## Crystals of space group R-3m: calculated maximum zone-centre phonon frequency without LO shift, elastic constant C33, elastic constant C12 and elastic constant C11

In the table that follows, each of 18 crystals of space group R-3m is listed with its maximum zone-centre phonon frequency without LO shift, elastic constant C33, elastic constant C12 and elastic constant C11, as calculated in VASP 6.6.1 with PBE.

```
crystal	max. phonon at Γ, no LO shift (cm⁻¹)	C33 (GPa)	C12 (GPa)	C11 (GPa)
Hf5C2N3	622.34	472.85	125.78	500.70
Sc3In2N5	604.48	354.21	103.54	366.48
TiAlC2	674.57	324.53	138.98	364.96
Li7Cu2N3	790.87	272.40	30.07	114.75
InBiN2	436.63	245.34	96.53	229.58
HfTiH4	1354.17	207.09	140.21	173.52
RbLi6BiO6	540.07	171.40	56.29	143.34
TiTaSi2	379.67	160.53	83.69	199.56
Ti2Si	406.99	158.99	90.34	113.71
Hf2Si	377.95	155.22	94.52	126.95
Al2AsP	317.37	147.09	59.31	153.56
MgAl	288.41	103.94	32.31	81.57
InCu3O2	594.16	59.16	37.02	64.68
Na3Ag2Cl5	232.42	41.88	24.28	43.97
RbKH2	736.11	25.29	6.74	25.33
Cs2ClF	163.43	25.27	11.43	22.63
CsKBr2	107.76	17.76	6.81	18.85
CsRbI2	70.96	12.63	5.10	14.45
```

- There is a general tendency for the elastic constant C33 to be higher in crystals whose maximum zone-centre phonon frequency without LO shift is higher, even if not every pair follows it.
- A case that runs against it is RbKH2, whose maximum zone-centre phonon frequency without LO shift of 736.11 cm⁻¹ exceeds the 379.67 cm⁻¹ of TiTaSi2, while its elastic constant C33 of 25.29 GPa is lower than the value for TiTaSi2, 160.53 GPa.
- A second exception appears when HfTiH4 is compared with Hf5C2N3. HfTiH4 has the higher maximum zone-centre phonon frequency without LO shift (1354.17 cm⁻¹ against 622.34 cm⁻¹), yet its elastic constant C33 of 207.09 GPa is lower than the 472.85 GPa found for Hf5C2N3.
- Averaging the maximum zone-centre phonon frequency without LO shift over the 3 crystals that contain caesium gives 114.05 cm⁻¹, compared with 557.08 cm⁻¹ for the rest.